Using VASP with N12, we computed the lattice parameter c and mean nearest-neighbour distance of 7 crystals with the rutile structure. The table summarizes the results. The mean atomic mass is not a calculated result but follows from the formula.

<table>
<tr><th>crystal</th><th>c (Å)</th><th>mean atomic mass (u)</th><th>mean nearest-neighbour distance (Å)</th></tr>
<tr><td>VO2</td><td>2.8039</td><td>28</td><td>1.8985</td></tr>
<tr><td>Li2O</td><td>3.0511</td><td>10</td><td>1.8819</td></tr>
<tr><td>VSe2</td><td>3.2267</td><td>70</td><td>2.3887</td></tr>
<tr><td>ZrO2</td><td>3.2290</td><td>41</td><td>2.0891</td></tr>
<tr><td>PbO2</td><td>3.3993</td><td>80</td><td>2.1718</td></tr>
<tr><td>Na2O</td><td>3.6221</td><td>21</td><td>2.2753</td></tr>
<tr><td>K2O</td><td>4.1507</td><td>31</td><td>2.6344</td></tr>
</table>

Broadly, a larger mean nearest-neighbour distance goes with a larger lattice parameter c in this set. Despite a mean nearest-neighbour distance of 2.3887 Å, larger than the 2.1718 Å of PbO2, VSe2 has a lattice parameter c of 3.2267 Å, which is smaller than the 3.3993 Å of PbO2. Of all entries, K2O has the largest lattice parameter c, at 4.1507 Å, and VO2 the smallest, at 2.8039 Å.